Calculations with PBEsol in SIESTA 5.4.2 provided the band gaps of the 8 crystals of space group Pmc2_1 collected in the following table. Structural relaxation preceded these calculations and was performed with r2SCAN. Unlike the other quantities, the mean atomic mass is determined by the formula alone and was not calculated.

```
crystal   mean atomic mass (u)  band gap (eV)
Al4RuOs                   66.5           0.00
InCuSnO4                  51.6           0.00
ZrNiSi2                   51.5           0.00
Ga2PN                     46.1           0.18
NaInSnO4                  45.8           1.60
CoNiSi2                   43.4           0.00
Al2PN                     24.7           0.52
B2PN                      16.7           0.95
```

In general, the mean atomic mass tends to be lower where the band gap is larger. A counterexample is provided by Ga2PN and CoNiSi2. With a band gap of 0.18 eV, Ga2PN exceeds the 0.00 eV of CoNiSi2 in this respect, yet its mean atomic mass is higher: 46.1 u, as opposed to 43.4 u for CoNiSi2. In the comparison of NaInSnO4 with Al2PN, the expected relation is again not observed: NaInSnO4 shows the larger band gap (1.60 eV versus 0.52 eV), and yet its mean atomic mass of 45.8 u is higher than the value of 24.7 u for Al2PN. Descending one group of the periodic table in a single element gives the series B2PN 0.95 eV, Al2PN 0.52 eV, Ga2PN 0.18 eV, along which the band gap decreases throughout.